Here are 8 films with (100) faces that contain silver, each with its mean nearest-neighbour distance and surface energy as calculated using PET-MAD-S 1.6 in UPET.

```json
[
  {"crystal": "Hf4CuAg(100)", "crystal structure": "C2/m", "film": "11.3 Å", "mean nearest-neighbour distance (Å)": 2.8167, "surface energy (J/m²)": 2.734},
  {"crystal": "Ag(100)", "crystal structure": "C2/m", "film": "5.9 Å", "mean nearest-neighbour distance (Å)": 2.8192, "surface energy (J/m²)": 1.099},
  {"crystal": "Al2CuAg(100)", "crystal structure": "Imm2", "film": "5.8 Å", "mean nearest-neighbour distance (Å)": 2.5169, "surface energy (J/m²)": 1.093},
  {"crystal": "CuAg2Sn(100)", "crystal structure": "Pmmn", "film": "7.1 Å", "mean nearest-neighbour distance (Å)": 2.8102, "surface energy (J/m²)": 0.805},
  {"crystal": "CdAg2SiS4(100)", "crystal structure": "I-42m", "film": "11.0 Å", "mean nearest-neighbour distance (Å)": 2.2496, "surface energy (J/m²)": 0.705},
  {"crystal": "BaAgRhAs2(100)", "crystal structure": "I-4m2", "film": "6.7 Å", "mean nearest-neighbour distance (Å)": 2.6361, "surface energy (J/m²)": 0.676},
  {"crystal": "LiAgF2(100)", "crystal structure": "Pmn2_1", "film": "9.4 Å", "mean nearest-neighbour distance (Å)": 1.9380, "surface energy (J/m²)": 0.438},
  {"crystal": "Ag2S(100)", "crystal structure": "Cmcm", "film": "4.7 Å", "mean nearest-neighbour distance (Å)": 2.3927, "surface energy (J/m²)": 0.296}
]
```

As a loose trend, the mean nearest-neighbour distance is larger in those crystals whose surface energy is higher. One pair that breaks the pattern is Hf4CuAg(100) and Ag(100). Although Hf4CuAg(100) has a higher surface energy (2.734 J/m², compared with 1.099 J/m² for Ag(100)), its mean nearest-neighbour distance is smaller (2.8167 Å, compared with 2.8192 Å). Ag(100) has the largest mean nearest-neighbour distance in the table, 2.8192 Å, and LiAgF2(100) the smallest mean nearest-neighbour distance, 1.9380 Å.